# Crystals that contain oxygen: calculated density, minimum direct gap and mean nearest-neighbour distance

The density, minimum direct gap and mean nearest-neighbour distance of 16 crystals that contain oxygen are listed in the table below. All values were calculated at the PBE level with SIESTA 5.4.2.

| crystal | density (g/cm³) | minimum direct gap (eV) | mean nearest-neighbour distance (Å) |
|---|---|---|---|
| GeSn3O8 (R-3) | 6.891 | 0.288 | 2.02 |
| Ba2In2O5 (Ima2) | 6.035 | 0.909 | 2.25 |
| Mg2HfSnO6 (P4/mmm) | 5.446 | 1.140 | 2.19 |
| TaNbO5 (I4mm) | 4.360 | 1.186 | 1.92 |
| Li2Sn2O5 (Ccc2) | 3.864 | 1.775 | 1.98 |
| TiSnO3 (Amm2) | 5.440 | 2.028 | 1.95 |
| TaAgO3 (cubic perovskite) | 8.771 | 2.168 | 2.16 |
| K2O (antifluorite) | 2.343 | 2.381 | 2.79 |
| ZrTiO4 (I-4m2) | 4.269 | 2.471 | 2.00 |
| Zn2SiO4 (I-42d) | 4.499 | 2.797 | 1.76 |
| Ba2LaNbO6 (C2/m) | 6.058 | 3.119 | 2.20 |
| KLaZr2O6 (P4/mmm) | 5.253 | 3.198 | 2.24 |
| TiO2 (P3_221) | 2.230 | 3.492 | 1.82 |
| LaAlO3 (I4/mcm) | 6.357 | 3.627 | 2.05 |
| SrCaHf2O6 (P4/mmm) | 6.835 | 3.998 | 2.23 |
| ScGaO3 (R-3) | 4.884 | 4.264 | 2.00 |

No consistent trend linking the density to the minimum direct gap can be identified from the values listed. Of all entries, ScGaO3 shows the largest minimum direct gap (4.264 eV) and GeSn3O8 the smallest (0.288 eV).